This table covers 9 crystals that contain sulfur. The columns give mean nearest-neighbour distance, minimum direct gap and density, calculated with LDA in CP2K. No calculation is needed for the mean atomic mass. The formula gives it.

```
crystal,structure,mean nearest-neighbour distance (Å),minimum direct gap (eV),mean atomic mass (u),density (g/cm³)
MgSnPb3S5,I4mm,2.6907,0.171,92.5,6.64
NaBiS2,P4/mmm,2.7333,0.366,74.0,5.58
NaBiS2,I4_1/amd,2.7874,0.676,74.0,5.49
ZrS2,P2_1/c,2.5044,0.808,51.8,4.47
Sb4Se3S3,Pm,2.5963,0.920,82.0,5.50
ScTlS2,P6_3/mmc,2.6870,1.476,78.4,6.05
Na3SbS4,I-43m,2.5464,1.659,39.9,3.10
MgZnSeS,Pmm2,2.3843,1.862,50.2,3.77
CaSO4,Cmcm,1.6219,6.623,22.7,3.09
```

NaBiS2 (I4_1/amd) has the largest mean nearest-neighbour distance in the table, 2.7874 Å. The smallest mean nearest-neighbour distance belongs to CaSO4, with 1.6219 Å. Where the minimum direct gap is larger, the mean nearest-neighbour distance is mostly smaller. NaBiS2 (I4_1/amd) and MgSnPb3S5 break the trend. The minimum direct gap is larger for NaBiS2 (I4_1/amd) (0.676 eV) than for MgSnPb3S5 (0.171 eV). The mean nearest-neighbour distance is larger for NaBiS2 (I4_1/amd) (2.7874 Å) than for MgSnPb3S5 (2.6907 Å).